Tungsten-doped crystals that contain molybdenum: substitution energy, change in volume per atom and density of states near the Fermi level

For 9 tungsten-doped crystals that contain molybdenum, the table gives the substitution energy, change in volume per atom and density of states near the Fermi level as calculated with r2SCAN in the unnamed code.

```
crystal	crystal structure	defect	substitution energy (eV)	change in volume (%)	DOS within 0.4 eV of the Fermi level (states/eV per atom)
Mo3Ge	Pm-3n	W-doped, cell of 32 atoms	0.4	0.1	0.48
Ti2MoSi2	P4/mbm	W-doped, cell of 30 atoms	0.3	-0.1	0.45
MoN	Amm2	W-doped, −3% biaxial strain in the (10-10) plane, cell of 32 atoms	0.4	0.1	0.51
MoSi2	I4/mmm	W-doped, cell of 27 atoms	0.5	0.1	0.09
PtMo3	Pm-3n	W-doped, cell of 32 atoms	0.2	0.1	0.98
ReMoTe2S2	Imm2	W-doped, cell of 24 atoms	0.5	0.0	0.39
Co3Mo	P6_3/mmc	W-doped, cell of 24 atoms	-0.1	0.0	0.69
RuMo	WC type	W-doped, cell of 36 atoms	0.1	0.1	0.89
MoAs	P6_3/mmc	W-doped, cell of 32 atoms	0.8	0.0	0.45
```

Density of states near the Fermi level and substitution energy mostly run opposite: a higher density of states near the Fermi level usually comes with a lower substitution energy. W-doped PtMo3 and W-doped Co3Mo are an exception. With 0.98 states/eV per atom against 0.69 states/eV per atom, W-doped PtMo3 has the higher density of states near the Fermi level, yet its substitution energy of 0.2 eV is higher than the −0.1 eV of W-doped Co3Mo. At 0.8 eV, the substitution energy of W-doped MoAs is the highest in the table. At −0.1 eV, that of W-doped Co3Mo is the lowest. Only neutral defects are considered, and the pure elements serve as the source and sink for exchanged atoms.